### Computed distance to the site's neighbours, change in volume per atom and gap between filled and empty levels of bismuth-doped crystals that contain arsenic

For 14 bismuth-doped crystals that contain arsenic, the distance to the site's neighbours, change in volume per atom and gap between filled and empty levels were calculated with PBEsol in VASP 6.6.1 and collected in the table below.

```
crystal      crystal structure                                                               defect  mean distance to neighbours (Å)  change in volume (%)  gap between filled and empty levels (eV)
Zn2Sn2Sb3As                 C2                                           Bi-doped, cell of 32 atoms                             2.81                 0.555                                     0.000
KSnAs                   P6_3mc                                           Bi-doped, cell of 24 atoms                             2.79                 1.706                                     0.000
As3P                      R-3m                                           Bi-doped, cell of 32 atoms                             2.75                 2.888                                     0.000
In2CdSnAs4               I-42m                                           Bi-doped, cell of 32 atoms                             2.77                 1.225                                     0.000
Al2GaIn3As6               P3m1                                           Bi-doped, cell of 36 atoms                             2.80                 1.569                                     0.000
ZnSiAs2                  I-42d                                           Bi-doped, cell of 32 atoms                             2.74                 3.150                                     0.000
GaAs               zinc blende                                           Bi-doped, cell of 32 atoms                             2.65                 2.148                                     0.186
Ga4As3P                    R3m                                           Bi-doped, cell of 32 atoms                             2.61                 2.227                                     0.215
Al3Ga4As7                  R3m                                           Bi-doped, cell of 42 atoms                             2.65                 1.592                                     0.448
AlB2Sb2As                 P3m1                                           Bi-doped, cell of 24 atoms                             2.37                 1.000                                     0.469
GaAlAs2                     Cm  Bi-doped, −0.8% biaxial strain in the (100) plane, cell of 32 atoms                             2.62                 1.001                                     0.538
Al4SbAs3                  Pmm2                                           Bi-doped, cell of 32 atoms                             2.68                 0.488                                     0.613
BAs                zinc blende                                           Bi-doped, cell of 54 atoms                             2.25                 1.575                                     0.999
Al2AsP                     R3m                                           Bi-doped, cell of 52 atoms                             2.64                 1.238                                     1.095
```

Bi-doped Zn2Sn2Sb3As came out with the largest distance to the site's neighbours (2.81 Å), while Bi-doped BAs had the smallest (2.25 Å). Where the gap between filled and empty levels was larger, the distance to the site's neighbours was mostly smaller. Not every pair followed it. Bi-doped Al4SbAs3 had a larger gap between filled and empty levels than Bi-doped Ga4As3P (0.613 eV against 0.215 eV), but a distance to the site's neighbours of 2.68 Å, which was larger than the 2.61 Å of Bi-doped Ga4As3P. The 3 crystals that contain tin averaged 2.79 Å in distance to the site's neighbours, while all other crystals averaged 2.61 Å.